**Sheets that contain zirconium: mean nearest-neighbour distance and layer spacing**

This table gives 18 sheets that contain zirconium with their mean nearest-neighbour distance and layer spacing, calculated in MACE 0.3.16 with MACE-MPA-0+D3(BJ).

```
crystal         form  mean nearest-neighbour distance (Å)  layer spacing (Å)
ZrTe5       2 layers                               2.8885              7.184
ZrAsBr      5 layers                               2.6930              6.181
ZrHf2Se6    3 layers                               2.6713              6.053
ZrHf4Se10   2 layers                               2.6693              6.061
Zr2Se3S     2 layers                               2.6243              6.010
ZrSeS       4 layers                               2.6038              5.944
Zr3Se2S4    2 layers                               2.5815              5.860
ZrHf2Se2S4  2 layers                               2.5663              5.801
ZrS2        2 layers                               2.5623              5.749
ZrHfS4      2 layers                               2.5400              5.704
Zr2Hf3S10   2 layers                               2.5394              5.695
ZrHf4S10    2 layers                               2.5362              5.675
ZrTiP2Cl2   3 layers                               2.4970              6.126
ZrHf2TiS8   2 layers                               2.4943              5.700
Zr2HfTiS8   2 layers                               2.4385              7.475
ZrTiI2N2    2 layers                               2.3419              9.453
ZrHfN2Cl2   3 layers                               2.3353              9.244
ZrTiN2Cl2   2 layers                               2.2140              8.082
```

The mean nearest-neighbour distance of ZrTe5, 2.8885 Å, is the largest in the table. That of ZrTiN2Cl2, 2.2140 Å, is the smallest. Here layer spacing says little about mean nearest-neighbour distance.